**Lattice parameters a of crystals of space group P3m1**

This table lists the lattice parameters a of 7 crystals of space group P3m1, calculated with r2SCAN+rVV10 in the unnamed code. Mean atomic masses are included for reference. They follow from the formula of each crystal.

```json
[
  {"crystal": "TiMoTe2S2", "mean atomic mass (u)": 77.19, "a (Å)": 3.4386},
  {"crystal": "TiMoTeSeS2", "mean atomic mass (u)": 69.08, "a (Å)": 3.3832},
  {"crystal": "TiMoSe2S2", "mean atomic mass (u)": 60.98, "a (Å)": 3.3183},
  {"crystal": "SiGe2C3", "mean atomic mass (u)": 34.90, "a (Å)": 3.1755},
  {"crystal": "SiGe2Pb3", "mean atomic mass (u)": 132.49, "a (Å)": 4.4331},
  {"crystal": "SiGe2Sn3", "mean atomic mass (u)": 88.25, "a (Å)": 4.2893},
  {"crystal": "Si3Ge2Sn3C4", "mean atomic mass (u)": 52.81, "a (Å)": 3.3594}
]
```

As a tendency, the mean atomic mass is higher for crystals whose lattice parameter a is larger. One case that departs from this is Si3Ge2Sn3C4, whose lattice parameter a of 3.3594 Å exceeds the 3.3183 Å of TiMoSe2S2, while its mean atomic mass of 52.81 u is lower than the 60.98 u of TiMoSe2S2.